**Calculated minimum optical phonon frequency, volume per atom and maximum zone-centre phonon frequency without LO shift of crystals that contain strontium**

Listed below are 13 crystals that contain strontium together with their minimum optical phonon frequency, volume per atom and maximum zone-centre phonon frequency without LO shift, as calculated with rigid-ion Morse using LAMMPS. The mean atomic mass in the table is not a calculated result but follows directly from the chemical formula.

```
crystal,structure,min. optical phonon at Γ (cm⁻¹),mean atomic mass (u),volume per atom (Å³),"max. phonon at Γ, no LO shift (cm⁻¹)"
SrCaO2,Pnma,36.47,39.9,15.9,637.00
BaSr2MgSn2O8,P-3m1,-140.70,50.2,15.9,860.60
Sr2ZrO4,I4/mmm,73.37,47.2,15.8,916.26
Sr2SnO4,I4/mmm,88.52,51.1,15.0,752.30
BaSrZr2O6,Imm2,14.17,50.3,14.5,944.17
SrMgO2,Cmcm,-56.96,36.0,14.2,696.81
Sr2ZrSnO6,Amm2,81.06,48.1,14.0,917.68
Sr7CaSn8O24,Pm-3m,-121.84,49.7,13.4,889.52
SrSc2TiO6,P4/mmm,-262.35,32.1,13.2,924.87
SrSc2ZrO6,I-42m,-236.43,36.5,12.7,889.15
SrSc2ZrO6,Pmc2_1,96.69,36.5,12.2,831.43
SrAl2SnO6,Imm2,-75.60,35.6,10.5,871.92
SrZrAl2O6,I-42m,-217.90,32.9,10.3,885.60
```

Although the volume per atom of Sr7CaSn8O24 (13.4 Å³) is close to that of SrSc2TiO6 (13.2 Å³), their mean atomic mass differs clearly: 49.7 u against 32.1 u. The volume per atom and the mean atomic mass tend to rise together: where the volume per atom is larger, the mean atomic mass is mostly higher too. One counterexample is SrCaO2, whose volume per atom of 15.9 Å³ is larger than that of BaSrZr2O6 (14.5 Å³). Its mean atomic mass of 39.9 u is nevertheless lower than the 50.3 u found for BaSrZr2O6. The trend also fails for BaSr2MgSn2O8 relative to Sr2SnO4. Although the volume per atom of BaSr2MgSn2O8, at 15.9 Å³, is larger than the 15.0 Å³ of Sr2SnO4, the mean atomic mass of BaSr2MgSn2O8 is lower, with 50.2 u compared with 51.1 u. Imaginary phonon frequencies are listed in the table as negative values. Any such entry indicates that the structure, as given, is not stable.